Crystals that contain zirconium and their calculated volume per atom and formation energy

Listed below are 9 crystals that contain zirconium together with their volume per atom and formation energy. These quantities were computed at the PET-OMAD-S level, and UPET 0.3.1 was used for all calculations.

```
crystal     structure  volume per atom (Å³)  formation energy (eV/atom)
ZrTa            P-3m1                 19.89                      0.1966
ZrTiS4         P2_1/m                 18.11                     -1.4331
ZrHf            P-3m1                 21.83                      0.0045
ZrHfCN            R3m                 12.03                     -1.5400
Zr2TiMoN4       I-4m2                 10.69                     -1.5154
ZrTaSiGe         Pmm2                 17.14                     -0.4229
Zr8CN7          Fm-3m                 11.90                     -1.8656
ZrSi2Ge3           Cm                 20.05                     -0.0345
ZrNb2IrSi4         Pm                 15.18                     -0.6449
```

The formation energy ranges from -1.8656 eV/atom for Zr8CN7 to 0.1966 eV/atom for ZrTa. On the whole, crystals with a larger volume per atom are found to have a higher formation energy.

Contrary to this tendency, ZrTiS4 has a larger volume per atom than ZrTaSiGe (18.11 Å³ against 17.14 Å³), while its formation energy is lower (-1.4331 eV/atom against -0.4229 eV/atom). The 3 crystals that contain nitrogen have a mean formation energy of -1.6403 eV/atom, compared with -0.3891 eV/atom for the others. It should be kept in mind that such calculations give no indication of whether every one of these crystals can be synthesized. Some are known only on paper.